## Table of minimum optical phonon frequencies for crystals that contain tantalum

We calculated the minimum optical phonon frequencies of 10 crystals that contain tantalum with MACE-MPA-0 in MACE 0.3.16. The results are collected in the table. The mean atomic mass is not a calculated result but follows directly from the formula.

| crystal | mean atomic mass (u) | min. optical phonon at Γ (cm⁻¹) |
|---|---|---|
| TaRu2Ge (P4/mmm) | 114 | 120.58 |
| TaNiSi2 (Pmn2_1) | 74 | 85.91 |
| TaGa (Cmmm) | 125 | 61.41 |
| TaNb2AlCo8 (R3m) | 72 | 41.66 |
| ZrTaNb2N4 (R-3m) | 64 | −48.86 |
| Ti2TaC2 (P6_3/mmc) | 60 | −54.22 |
| TaAsSe4 (Cmmm) | 95 | −74.01 |
| BaCaTa2O6 (I-42m) | 64 | −79.37 |
| Li4TaSbO6 (C2) | 36 | −113.74 |
| ZrTa2NbO8 (P-4m2) | 56 | −129.43 |

Of the crystals listed, TaRu2Ge has the highest minimum optical phonon frequency (120.58 cm⁻¹) and ZrTa2NbO8 the lowest (−129.43 cm⁻¹). In general, the mean atomic mass is higher where the minimum optical phonon frequency is higher.

TaNb2AlCo8 does not follow this tendency: its minimum optical phonon frequency is higher than that of TaAsSe4 (41.66 cm⁻¹ compared with −74.01 cm⁻¹), yet its mean atomic mass is lower (72 u compared with 95 u). The mean minimum optical phonon frequency is −107.51 cm⁻¹ for the 3 crystals that contain oxygen and 18.92 cm⁻¹ for all others.

A negative frequency in this table stands for an imaginary phonon mode, which shows that the structure as listed is not stable.